Below are 9 indium-doped crystals that contain sulfur. The maximum gap near the Fermi level, change in volume per atom and distance to the site's neighbours shown for them are rVV10 results from the unnamed code.

| crystal | crystal structure | defect | max. gap near the Fermi level (eV) | change in volume (%) | mean distance to neighbours (Å) |
|---|---|---|---|---|---|
| Bi4Se3S3 | Pm | In-doped, cell of 40 atoms | 0.97 | 0.328 | 3.107 |
| GeSnSeS | Pm | In-doped, cell of 32 atoms | 0.58 | 0.300 | 2.758 |
| ZrSeS | Cm | In-doped, cell of 36 atoms | 0.60 | -0.009 | 2.752 |
| CdSn5S6 | Pm | In-doped, cell of 24 atoms | 0.24 | -0.969 | 2.749 |
| Hf2SnSe3S3 | P3m1 | In-doped, cell of 36 atoms | 0.40 | -0.720 | 2.661 |
| PtS2 | CdI2 type | In-doped, cell of 27 atoms | 0.31 | 1.038 | 2.627 |
| AlGa7Se5S3 | P3m1 | In-doped, cell of 48 atoms | 0.69 | 0.828 | 2.592 |
| SiS2 | CdI2 type | In-doped, cell of 27 atoms | 1.04 | 3.430 | 2.564 |
| GeS2 | P4_2/nmc | In-doped, cell of 54 atoms | 0.69 | 1.085 | 2.486 |

The maximum gap near the Fermi level and the change in volume per atom tend to move together. A larger maximum gap near the Fermi level usually comes with a larger change in volume per atom. There can be exceptions. In-doped ZrSeS and In-doped PtS2 break the pattern. The maximum gap near the Fermi level of In-doped ZrSeS is larger: 0.60 eV against 0.31 eV. But its change in volume per atom is smaller: -0.009 % against 1.038 %. Take the 3 crystals that contain tin as one group. Their maximum gap near the Fermi level averages 0.41 eV. Everything else averages 0.72 eV.